Below are surface energy and mean nearest-neighbour distance of 10 films that contain antimony. All values were calculated with PET-OMat-S in UPET 0.3.1.

```
crystal,crystal structure,film,surface energy (J/m²),mean nearest-neighbour distance (Å)
VGaSb(0001),P3_112,6.9 Å,0.9,2.705
GaPt2Sb(100),Pmn2_1,3.8 Å,0.7,2.561
MgCuSb(110),half-Heusler,6.5 Å,0.8,2.624
AlSb(110),zinc blende,8.8 Å,0.5,2.684
Ni3Sn2Sb2(001),C2/m,15.3 Å,0.7,2.582
PdBiSb(100),P-1,8.0 Å,0.5,2.733
Ga3Sb2As(100),I-4m2,4.2 Å,0.4,2.546
PdSbTe(001),P2_13,6.6 Å,0.4,2.658
CuAuSb(010),Pmm2,10.5 Å,0.6,2.687
ZnInNiSb(11-20),P3m1,8.5 Å,0.7,2.544
```

Here the surface energy says little about the mean nearest-neighbour distance.